The following distance to the site's neighbours and change in volume per atom of 10 point defects in crystals that contain sulfur come from calculations I ran in Quantum ESPRESSO with LDA.

```
crystal    crystal structure                                            defect  mean distance to neighbours (Å)  change in volume (%)
HgS              zinc blende                                          12.5% Pb                            2.730                  3.85
PtSn2Se5S                 Cm                                            20% As                            2.635                 -5.49
CdS                 wurtzite  25% As, −0.8% biaxial strain in the (0001) plane                            2.614                  3.45
RhSbS                  P2_13                                          12.5% Cl                            2.525                  1.09
ZnIn2S4               spinel                                            25% Mg                            2.525                 -2.41
MgS                   P6_3mc                        Hg-doped, cell of 32 atoms                            2.515                  0.73
TaMoS4                 P-6m2                                            25% Cl                            2.514                  0.03
Mg6ZnS7                 R-3m                                          16.7% Al                            2.483                 -0.28
NiS                NiAs type                                          16.7% Cu                            2.416                  1.97
ZnS              zinc blende                                          6.25% Ag                            2.412                  0.80
```

I see no clear relation between distance to the site's neighbours and change in volume per atom in this table.